For 9 crystals of space group P3m1 that contain sulfur, the elastic constant C11 and volume per atom were determined by calculation. The method was PET-OMAD-S+D3(BJ) and the code was UPET.

| crystal | C11 (GPa) | volume per atom (Å³) |
|---|---|---|
| Mo4TeSe3S4 | 209 | 17.911 |
| W2Mo2TeSe6S | 200 | 18.922 |
| Mg6TeSe3S2 | 67 | 25.095 |
| Cd4SeS3 | 84 | 24.805 |
| MgZn5Te3S3 | 96 | 23.261 |
| ZnHgS2 | 92 | 21.409 |
| Mg3Te2S | 63 | 28.310 |
| Zn6TeSe3S2 | 107 | 21.471 |
| Al2Ga5InS8 | 106 | 20.753 |

Across the table, the elastic constant C11 spans from 63 GPa in Mg3Te2S up to 209 GPa in Mo4TeSe3S4. The volume per atom and the elastic constant C11 broadly move in opposite directions: where the former is larger, the latter is usually lower. Comparing MgZn5Te3S3 with ZnHgS2 illustrates a departure from the trend. With a volume per atom of 23.261 Å³ against 21.409 Å³, MgZn5Te3S3 might be expected to follow the pattern, yet its elastic constant C11 of 96 GPa is higher than the 92 GPa found for ZnHgS2. Averaged over the 3 crystals that contain magnesium, the elastic constant C11 is 75 GPa. For the other crystals the mean is 133 GPa.